Here we look at 8 crystals that contain tantalum. For each one, the volume per atom, density and density of states near the Fermi level were computed with PBE, using CP2K, and the results are collected in the table. As a rule, volumes from PBE come out slightly larger than measured values, so the densities come out slightly too low.

```
crystal             volume per atom (Å³)  density (g/cm³)  DOS within 0.2 eV of the Fermi level (states/eV per atom)
Ta3Ag (Cu3Au type)                17.947            15.05                                                      1.197
Ta3NbC4 (Cmmm)                    11.101            12.79                                                      0.320
TiTaRu2 (P4/mmm)                  15.314            11.68                                                      0.839
Ta2Nb2WB5 (R-3m)                  11.947            10.92                                                      0.258
Ta2Al3Ru3 (Pmmm)                  15.186            10.20                                                      0.474
TaGaP (P-62m)                     15.941             9.78                                                      0.494
TaNb4C5 (C2/m)                    11.203             9.08                                                      0.347
TaSiGe2 (R3m)                     23.417             6.28                                                      0.648
```

There is a tendency here, though not a strict law. A higher density of states near the Fermi level generally goes with a larger volume per atom. Ta3Ag and TaSiGe2 run against this tendency. Ta3Ag has the higher density of states near the Fermi level of the two (1.197 states/eV per atom and 0.648 states/eV per atom), while its volume per atom is smaller (17.947 Å³ and 23.417 Å³).